# Product of resistivity and mean free path, maximum zone-centre phonon frequency without LO shift, formation energy and c-axis Drude plasma energy computed for a set of crystals that contain ruthenium

This table gives computed product of resistivity and mean free path, maximum zone-centre phonon frequency without LO shift, formation energy and c-axis Drude plasma energy for 9 crystals that contain ruthenium. The calculations used PBEsol as implemented in Quantum ESPRESSO 7.5.

| crystal | structure | resistivity × mean free path (×10⁻¹⁶ Ω m²) | max. phonon at Γ, no LO shift (cm⁻¹) | formation energy (eV/atom) | c-axis Drude plasma energy (eV) |
|---|---|---|---|---|---|
| RuMoSiC | P3m1 | 10.273 | 593.7 | -0.023 | 2.979 |
| CoRuSi2 | P4/mmm | 11.900 | 468.5 | -0.583 | 3.484 |
| NiRuSi4 | P4/mmm | 13.044 | 390.6 | -0.423 | 4.416 |
| TiCuRu2 | P4/mmm | 7.096 | 269.1 | -0.173 | 5.212 |
| CuRu3 | P-6m2 | 6.376 | 287.9 | 0.121 | 5.223 |
| LaRu2Si2 | I4/mmm | 15.307 | 397.7 | -0.893 | 5.709 |
| TiGaRu2 | P4/mmm | 9.905 | 269.7 | -0.607 | 5.939 |
| AlRu | CsCl type | 5.539 | 322.9 | -0.626 | 7.801 |
| RhRu | R-3m | 4.071 | 216.9 | 0.050 | 8.777 |

Crystals with a higher maximum zone-centre phonon frequency without LO shift tend to have a lower c-axis Drude plasma energy. The trend is not strict. AlRu and TiCuRu2 form an exception. AlRu leads in maximum zone-centre phonon frequency without LO shift, with 322.9 cm⁻¹ against 269.1 cm⁻¹. Its c-axis Drude plasma energy is higher nonetheless, with 7.801 eV against 5.212 eV. The 4 crystals that contain silicon have a mean c-axis Drude plasma energy of 4.147 eV. The remaining crystals average 6.590 eV. Among these crystals, the c-axis Drude plasma energy is highest for RhRu (8.777 eV). It is lowest for RuMoSiC (2.979 eV).